### Crystals of space group I-4m2: lattice parameter a and minimum optical phonon frequency

The table covers 9 crystals of space group I-4m2. Their lattice parameter a and minimum optical phonon frequency were obtained from calculations with PET-OMat-S+D3(BJ) in UPET. The mean atomic mass is not a result of the calculations. It follows from the formula.

| crystal | a (Å) | min. optical phonon at Γ (cm⁻¹) | mean atomic mass (u) |
|---|---|---|---|
| ZrHfSe4 | 5.29 | 37.23 | 97.60 |
| ZnHg2S3 | 4.02 | 20.55 | 93.79 |
| Cs5SrCaP3 | 5.42 | 35.13 | 88.52 |
| Cd2HgS3 | 4.16 | 31.46 | 86.93 |
| GaIn2As2P | 4.16 | 52.69 | 80.03 |
| AlGa2SbAs2 | 4.13 | 56.62 | 73.01 |
| Mg5TeSe4 | 4.26 | 39.26 | 56.50 |
| Al6GaAs7 | 4.01 | 51.91 | 54.00 |
| Al2GaP2N | 3.62 | 103.96 | 33.27 |

Of all entries, the minimum optical phonon frequency is highest for Al2GaP2N, at 103.96 cm⁻¹, and lowest for ZnHg2S3, at 20.55 cm⁻¹. Where the mean atomic mass is higher, the minimum optical phonon frequency is usually lower.

The trend does not hold for ZrHfSe4 compared with Cd2HgS3. With a mean atomic mass of 97.60 u against 86.93 u, ZrHfSe4 still has the higher minimum optical phonon frequency, 37.23 cm⁻¹ against 31.46 cm⁻¹. Crystals that contain aluminium, 3 in total, average 70.83 cm⁻¹ in minimum optical phonon frequency. The remaining crystals average 36.05 cm⁻¹.